The table below lists the density of states near the Fermi level and density of 10 crystals that contain sulfur. All values were calculated with optPBE-vdW in VASP.

```
crystal            DOS within 0.2 eV of the Fermi level (states/eV per atom)  density (g/cm³)
TaS2 (R3m)                                                              0.82             6.67
Ti5Se3S (Cm)                                                            0.77             5.20
TiMoTe2S2 (P-6m2)                                                       0.76             5.61
Zr5Se3S (Cm)                                                            0.66             6.08
ZrMoTe2S2 (P-6m2)                                                       0.65             5.95
Nb3SeS5 (R3)                                                            0.63             4.64
HfMoTe2S2 (P-6m2)                                                       0.60             7.03
Nb5Se3S (Cm)                                                            0.57             7.20
Hf5Se3S (Cm)                                                            0.47            10.16
Ti3SeS5 (R3)                                                            0.16             3.45
```

- The density of states near the Fermi level ranges from 0.16 states/eV per atom for Ti3SeS5 to 0.82 states/eV per atom for TaS2.
- No clear relation between density and density of states near the Fermi level can be seen in this table.
- A mean density of states near the Fermi level of 0.54 states/eV per atom is found for the 6 crystals that contain selenium, and one of 0.71 states/eV per atom for all the others.
- The series TiMoTe2S2 0.76 states/eV per atom, ZrMoTe2S2 0.65 states/eV per atom, HfMoTe2S2 0.60 states/eV per atom shows what happens when one element is moved down its group of the periodic table: the density of states near the Fermi level decreases at every step.